**Table of lattice parameter c and volume per atom for crystals of space group P4/mmm that contain tellurium**

This section reports calculated values of the lattice parameter c and volume per atom for 9 crystals of space group P4/mmm that contain tellurium. All calculations were carried out in VASP at the r2SCAN+rVV10 level.

```
crystal,c (Å),volume per atom (Å³)
TaTeF2,5.343,22.0
Ge2TeSe,5.786,24.2
GaInTe2,6.041,27.5
HgCdTe2,6.071,27.8
MgSnTe2,6.147,29.1
Sn2TeSe,6.177,29.3
HgPbTe2,6.298,31.1
Pb2TeSe,6.329,31.7
SrMgTe2,6.377,32.4
```

The ranking by volume per atom and the ranking by lattice parameter c coincide for every crystal in the table. The series Ge2TeSe 24.2 Å³, Sn2TeSe 29.3 Å³, Pb2TeSe 31.7 Å³ replaces one element by successive members further down the same group. The volume per atom increases with every step.